Crystals that contain phosphorus: density, transverse speed of sound and elastic constant C33

All values in the following table come from r2SCAN+D3(BJ) calculations in GPAW and give the density, transverse speed of sound and elastic constant C33 of 9 crystals that contain phosphorus.

\begin{tabular}{lrrrr}
\hline
crystal & structure & density (g/cm³) & transverse speed of sound (km/s) & C33 (GPa) \\
\hline
NaSnP & P6\_3mc & 3.84 & 2.5 & 48.70 \\
Al3BAs2P2 & P3m1 & 3.27 & 4.0 & 225.12 \\
AlP & wurtzite & 2.37 & 4.6 & 189.16 \\
BP & wurtzite & 3.00 & 7.7 & 488.50 \\
GaBP2 & P-4m2 & 3.78 & 4.9 & 246.90 \\
AlBP2 & R3m & 2.61 & 5.5 & 298.30 \\
AlGa2P3 & I-4m2 & 3.53 & 3.9 & 142.76 \\
GaP & wurtzite & 4.12 & 3.7 & 204.18 \\
GaAlP2 & P-4m2 & 3.24 & 4.1 & 141.69 \\
\hline
\end{tabular}

Crystals with a higher elastic constant C33 mostly have a higher transverse speed of sound as well, although the trend is not strict. One exception to this is GaP, which has a higher elastic constant C33 than GaAlP2 (204.18 GPa against 141.69 GPa), yet its transverse speed of sound of 3.7 km/s is lower than the 4.1 km/s of GaAlP2.